### Substitution energy and density of states near the Fermi level across gallium-doped crystals

Here are 14 gallium-doped crystals. We calculated their substitution energy and density of states near the Fermi level with PBEsol, using VASP.

```
crystal,crystal structure,defect,substitution energy (eV),DOS within 0.4 eV of the Fermi level (states/eV per atom)
FeHO2,Pmn2_1,"Ga-doped, cell of 32 atoms",-1.198,0.469
ZnNi2O4,I4_1/a,"Ga-doped, cell of 28 atoms",-1.020,0.509
Si3Pb,P-4m2,"Ga-doped, cell of 32 atoms",-0.805,0.204
Al6CuPt,P4/mmm,"Ga-doped, cell of 32 atoms",0.040,0.359
Co3NiB2,Cmmm,"Ga-doped, cell of 36 atoms",0.115,0.943
Al5Ni3,C2/m,"Ga-doped, cell of 32 atoms",0.188,0.405
Al4CuRu,I422,"Ga-doped, cell of 24 atoms",0.197,0.490
NiSi,Pnma,"Ga-doped, cell of 32 atoms",0.355,0.263
SiGe2C,P-4m2,"Ga-doped, cell of 32 atoms",0.394,0.165
Ni3IrSi4,Pm,"Ga-doped, cell of 32 atoms",0.441,0.287
Al2Ni12BiSb,Fmm2,"Ga-doped, cell of 32 atoms",0.448,0.806
W3Si5Ge,Fmm2,"Ga-doped, cell of 27 atoms",0.548,0.182
Ta5Si3,I4/mcm,"Ga-doped, cell of 32 atoms",0.598,0.319
Ti4As3,I-43d,"Ga-doped, cell of 28 atoms",0.994,0.728
```

In this set of crystals, the density of states near the Fermi level and the substitution energy don't show a clear connection. The defects are neutral. Their energies are for atoms exchanged with the pure elements.